Table of volume per atom and density for crystals of the CsCl type

For 14 crystals of the CsCl type, the table gives the volume per atom and density as calculated with PBEsol+D3(BJ) in GPAW 26.7.0. The mean atomic mass requires no calculation beyond the formula.

| crystal | mean atomic mass (u) | volume per atom (Å³) | density (g/cm³) |
|---|---|---|---|
| PbTe | 167.40 | 28.01 | 9.92 |
| TlI | 165.64 | 33.14 | 8.30 |
| CsI | 129.91 | 42.78 | 5.04 |
| TiAu | 122.42 | 16.11 | 12.62 |
| TlCl | 119.91 | 25.23 | 7.89 |
| AlAu | 111.98 | 15.54 | 11.96 |
| NbRu | 96.99 | 15.00 | 10.74 |
| YCu | 76.23 | 19.13 | 6.62 |
| AlRh | 64.95 | 12.85 | 8.39 |
| AlRu | 64.03 | 12.87 | 8.26 |
| TiNi | 53.28 | 12.67 | 6.98 |
| AlNi | 42.84 | 11.43 | 6.22 |
| TiAl | 37.42 | 15.09 | 4.12 |
| NaCl | 29.22 | 19.36 | 2.51 |

Crystals with a larger volume per atom mostly have a higher mean atomic mass as well. Compare NaCl with NbRu: the volume per atom is 19.36 Å³ and 15.00 Å³, so NaCl has the larger volume per atom. The mean atomic mass of NaCl (29.22 u) is nevertheless lower than that of NbRu (96.99 u). Likewise, TiAl has a larger volume per atom than AlRh (15.09 Å³ vs. 12.85 Å³) and nevertheless a lower mean atomic mass (37.42 u vs. 64.95 u). NbRu and TiAl have nearly the same volume per atom (15.00 Å³ and 15.09 Å³) but clearly different values of mean atomic mass (96.99 u and 37.42 u). Mean volume per atom: 13.56 Å³ for the 5 crystals that contain aluminium, 23.49 Å³ for the rest.